**Calculated substitution energy and gap between filled and empty levels for sulfur-doped crystals**

This table covers 11 sulfur-doped crystals. It shows substitution energy and gap between filled and empty levels. Each value is a PBE+D3(BJ) result from GPAW.

| crystal | crystal structure | defect | substitution energy (eV) | gap between filled and empty levels (eV) |
|---|---|---|---|---|
| W3MoSe8 | Pmm2 | S-doped, cell of 24 atoms | -0.588 | 0.798 |
| WMoSe4 | P-6m2 | S-doped, cell of 24 atoms | -0.490 | 0.765 |
| MoSe2 | P6_3/mmc | S-doped, cell of 24 atoms | -0.490 | 0.717 |
| Mo4Te3Se5 | P3m1 | S-doped, cell of 36 atoms | -0.451 | 0.349 |
| MoTeSe | P-3m1 | S-doped, cell of 24 atoms | -0.402 | 0.285 |
| Ga4Te3Se | P3m1 | S-doped, cell of 32 atoms | -0.133 | 0.274 |
| Sb4Te3Se3 | P-1 | S-doped, cell of 30 atoms | -0.089 | 0.089 |
| Bi4Se3 | R-3m | S-doped, cell of 28 atoms | -0.067 | 0.029 |
| ZrPCl | P3m1 | S-doped, +2.4% biaxial strain in the (0001) plane, cell of 27 atoms | 1.302 | 0.000 |
| YIO | P4/nmm | S-doped, cell of 24 atoms | 2.094 | 0.000 |
| Hf4TeSe7 | Pm | S-doped, cell of 24 atoms | -0.527 | 0.000 |

Crystals with a larger gap between filled and empty levels mostly have a lower substitution energy. The trend is not strict. One exception is S-doped MoTeSe compared with S-doped Hf4TeSe7. The gap between filled and empty levels of S-doped MoTeSe is larger (0.285 eV against 0.000 eV). Its substitution energy, -0.402 eV, is still higher than the -0.527 eV of S-doped Hf4TeSe7. Group the crystals by whether they contain molybdenum. There are 5 that do, with a mean gap between filled and empty levels of 0.583 eV. The others have a mean of 0.065 eV.